Collected here are 12 crystals of space group P3m1 that contain phosphorus together with their minimum optical phonon frequency, lattice parameter a and density, as calculated in the unnamed code with r2SCAN. The mean atomic mass listed here follows from the formula and is not an outcome of the calculations.

```
crystal     min. optical phonon at Γ (cm⁻¹)  mean atomic mass (u)  a (Å)  density (g/cm³)
AlGa2P3                                54.2                    43  3.850              3.5
B3SbAsP                               110.2                    43  3.443              5.0
Ga2PN                                  96.0                    46  3.514              4.9
Al6Sb2AsP3                             41.8                    48  4.056              3.3
Al3SbAsP                               60.3                    51  4.080              3.5
Ga5InP6                                45.2                    54  3.893              4.3
Ga3SbP2                                53.3                    65  4.014              4.7
In6AsPN4                               32.5                    71  3.751              6.2
Ga3SbAsP                               50.3                    73  4.068              5.1
In6SbP5                                27.7                    80  4.239              4.9
In3SbAsP                               35.5                    95  4.375              5.3
Al2In4Sb5P                             25.2                    96  4.457              5.0
```

The highest minimum optical phonon frequency belongs to B3SbAsP (110.2 cm⁻¹) and the lowest to Al2In4Sb5P (25.2 cm⁻¹). On the whole, the minimum optical phonon frequency is lower where the mean atomic mass is higher, although the rule is not strict. Ga3SbP2 and Al6Sb2AsP3 provide a counterexample. The mean atomic mass of Ga3SbP2 is higher (65 u against 48 u), but the minimum optical phonon frequency of Ga3SbP2 is higher (53.3 cm⁻¹ against 41.8 cm⁻¹). Along the series B3SbAsP 110.2 cm⁻¹, Al3SbAsP 60.3 cm⁻¹, Ga3SbAsP 50.3 cm⁻¹, In3SbAsP 35.5 cm⁻¹, in which a single element moves down its group, the minimum optical phonon frequency falls at each step.